**Calculated Young's modulus, elastic constant C12, longitudinal speed of sound and minimum direct gap for crystals that contain hydrogen**

The table gives Young's modulus, elastic constant C12, longitudinal speed of sound and minimum direct gap for 6 crystals that contain hydrogen, calculated with PBEsol in CP2K.

```
crystal                    Young's modulus (GPa)  C12 (GPa)  longitudinal speed of sound (km/s)  minimum direct gap (eV)
KHBr2 (I4/mcm)                              19.0         14                                2.78                      4.4
KHCl2 (I4/mcm)                              22.6         16                                3.74                      5.4
SrAlSnH (P3m1)                              76.3         30                                4.40                      1.3
SrAlGeH (P3m1)                              95.2         35                                5.07                      1.3
SrAlSiH (P3m1)                             103.4         42                                5.93                      1.4
CaLiH3 (cubic perovskite)                  124.8          7                                8.37                      2.2
```

Of all entries, CaLiH3 has the highest longitudinal speed of sound (8.37 km/s) and KHBr2 the lowest (2.78 km/s). Sorted by Young's modulus, the crystals stand in exactly the same order as sorted by longitudinal speed of sound. In the series SrAlSiH 5.93 km/s, SrAlGeH 5.07 km/s, SrAlSnH 4.40 km/s, one element moves down its group and the longitudinal speed of sound falls each time.